## Crystals that contain mercury compared by volume per atom and density

Here we turn to 11 crystals that contain mercury. Their volume per atom and density, as calculated with LDA in CP2K 2026.2, are listed in the table that follows. The mean atomic mass in the table is not a result of the calculations but follows directly from the formula.

| crystal | structure | volume per atom (Å³) | density (g/cm³) | mean atomic mass (u) |
|---|---|---|---|---|
| HgO | rock salt | 13.794 | 13.037 | 108.29 |
| Hg6As3P | R-3m | 24.951 | 9.712 | 145.93 |
| HgGeO3 | R32 | 11.356 | 9.394 | 64.24 |
| HgSb3 | Cu3Au type | 25.742 | 9.126 | 141.47 |
| TiHgO3 | Imma | 11.010 | 8.943 | 59.29 |
| Hg4Te3Se | Pmm2 | 32.414 | 8.095 | 158.02 |
| Cd2Hg8TeSeS8 | Pm | 25.859 | 7.361 | 114.63 |
| CdHgTeSe | Pmm2 | 30.714 | 7.023 | 129.89 |
| Cu2HgSiTe4 | I-4 | 27.111 | 6.631 | 108.27 |
| Mg3Hg3Te5Se | P3m1 | 32.382 | 5.947 | 115.97 |
| Mg3Zn2HgO6 | Cm | 12.436 | 5.566 | 41.69 |

- The table suggests that the volume per atom generally follows the mean atomic mass: crystals whose mean atomic mass is higher mostly have a volume per atom that is larger too.
- The tendency does not hold for Hg6As3P and Cu2HgSiTe4. With a higher mean atomic mass (145.93 u against 108.27 u), Hg6As3P still has a smaller volume per atom (24.951 Å³ against 27.111 Å³).
- The volume per atom is largest for Hg4Te3Se, where it reaches 32.414 Å³, and smallest for TiHgO3, where it comes to 11.010 Å³.
- Although the mean atomic mass of HgO, 108.29 u, is close to that of Cu2HgSiTe4, 108.27 u, the volume per atom of the two is clearly different: 13.794 Å³ against 27.111 Å³.
- If we separate out the 4 crystals that contain oxygen, their mean volume per atom comes to 12.149 Å³, compared with 28.453 Å³ for the others.